# Sulfur vacancies, with maximum shift of a host atom and outward shift of the neighbours

Here are 10 sulfur vacancies. The maximum shift of a host atom and outward shift of the neighbours in each row come from PBE calculations run in VASP 6.6.1.

```
crystal     crystal structure                                                      defect  max. shift of a host atom (Å)  mean outward shift of neighbours (Å)
BaTiS3                   Amm2                   S vacancy (5-fold site), cell of 29 atoms                            0.4                                   0.1
AlAgS2                  I-42d                                 S vacancy, cell of 31 atoms                            1.2                                  -0.1
Zn3Cd3TeS5               P3m1                   S vacancy (site 1 of 5), cell of 35 atoms                            0.8                                   0.1
Ni3Sn2S2                 R-3m                                 S vacancy, cell of 27 atoms                            0.2                                   0.0
ZrHfTaS6                    –  S vacancy (next to 1 Hf and 2 Ta), sheet, cell of 26 atoms                            0.5                                   0.4
ReTeS                   F-43m                                 S vacancy, cell of 23 atoms                            0.1                                   0.0
CuS                  P6_3/mmc                   S vacancy (5-fold site), cell of 35 atoms                            0.6                                  -0.5
TaSnS2               P6_3/mmc                                 S vacancy, cell of 31 atoms                            0.1                                  -0.1
Sc4Se3S3                    –            S vacancy (3-fold site), sheet, cell of 19 atoms                            0.2                                   0.2
ScInS3               P6_3/mmc                   S vacancy (4-fold site), cell of 29 atoms                            0.4                                   0.4
```

Knowing the outward shift of the neighbours of a crystal in this table tells us little about its maximum shift of a host atom.